The table below lists the mean nearest-neighbour distance and surface energy of 13 films with (11-20) faces, all calculated with rev-vdW-DF2 in CP2K.

| crystal | crystal structure | film | mean nearest-neighbour distance (Å) | surface energy (J/m²) |
|---|---|---|---|---|
| ZnCdTe2(11-20) | P3m1 | 8.8 Å | 2.6949 | 0.272 |
| AlGaAsN(11-20) | P3m1 | 3.6 Å | 1.9752 | 0.273 |
| CdHgS2(11-20) | P3m1 | 4.1 Å | 2.4878 | 0.340 |
| InBSbN(11-20) | P3m1 | 7.2 Å | 1.8383 | 0.369 |
| GeSnTeSe(11-20) | R3m | 8.5 Å | 2.7416 | 0.398 |
| Pb2SeS(11-20) | R-3m | 8.6 Å | 2.8127 | 0.431 |
| CdZnS2(11-20) | P3m1 | 5.9 Å | 2.3614 | 0.485 |
| PdTeSe(11-20) | P3m1 | 5.9 Å | 2.5627 | 0.772 |
| BaPdAs(11-20) | P-6m2 | 4.3 Å | 2.6830 | 0.866 |
| LaYO3(11-20) | P3m1 | 5.7 Å | 2.2182 | 1.415 |
| HfN(11-20) | wurtzite | 5.2 Å | 2.0351 | 1.440 |
| Al2CS(11-20) | R-3m | 8.0 Å | 2.1040 | 1.757 |
| LuB2(11-20) | P6/mmm | 9.6 Å | 2.0319 | 2.860 |

The mean nearest-neighbour distance does not follow the surface energy in any clear way in this set. ZnCdTe2(11-20) and AlGaAsN(11-20) are close in surface energy (0.272 J/m² compared with 0.273 J/m²) while their mean nearest-neighbour distance values, 2.6949 Å and 1.9752 Å, are well apart.